Data set on crystals that contain oxygen: mean nearest-neighbour distance, elastic constant C33 and bulk modulus

Calculated values of mean nearest-neighbour distance, elastic constant C33 and bulk modulus are given for 17 crystals that contain oxygen. All calculations were carried out in SevenNet 0.13.0 at the SevenNet-l3i5 level.

```
crystal	mean nearest-neighbour distance (Å)	C33 (GPa)	bulk modulus (GPa)
Gd8Se3SO8 (P-3m1)	2.45	167	102.9
Ba3ZrSn2O9 (P-3m1)	2.27	262	145.4
BaHf2SnO6 (P4/mmm)	2.25	303	160.6
Na3AgO3 (P4_2/mnm)	2.15	82	39.0
NaLiTi4O6 (P-3m1)	2.12	167	126.4
LiTi2O3 (P-3m1)	2.10	163	134.1
Mg3In2O5F2 (I4/mmm)	2.08	166	122.0
KNaNb2O6 (R3m)	2.06	188	117.6
MnGaInO4 (R3m)	2.04	217	135.3
YSc2AlO6 (P-6m2)	2.03	225	160.6
LiTaO3 (R-3c)	2.00	248	152.1
ZrTiCo2O6 (R3)	1.99	196	153.8
AlGa2InO6 (P-3m1)	1.98	290	185.1
LiTaO3 (R3c)	1.96	236	120.3
HfAl2PbO6 (P-3m1)	1.94	286	146.8
HgSiO3 (R32)	1.92	281	168.1
Al2O3 (R-3c)	1.87	448	228.5
```

The elastic constants C33 range from 82 GPa for Na3AgO3 to 448 GPa for Al2O3. A broad positive relation between bulk modulus and elastic constant C33 is observed: a higher bulk modulus mostly goes with a higher elastic constant C33. This does not hold for LiTi2O3 compared with KNaNb2O6. With a higher bulk modulus, 134.1 GPa versus 117.6 GPa, LiTi2O3 nonetheless has a lower elastic constant C33, 163 GPa versus 188 GPa. Similarly, the results for YSc2AlO6 and HfAl2PbO6 do not fit the tendency. With 160.6 GPa and 146.8 GPa, respectively, the bulk modulus is higher for YSc2AlO6, but the elastic constant C33 of YSc2AlO6, 225 GPa, is lower than that of HfAl2PbO6, 286 GPa. A mean elastic constant C33 of 312 GPa is obtained for the 4 crystals that contain aluminium, compared with 206 GPa for the others.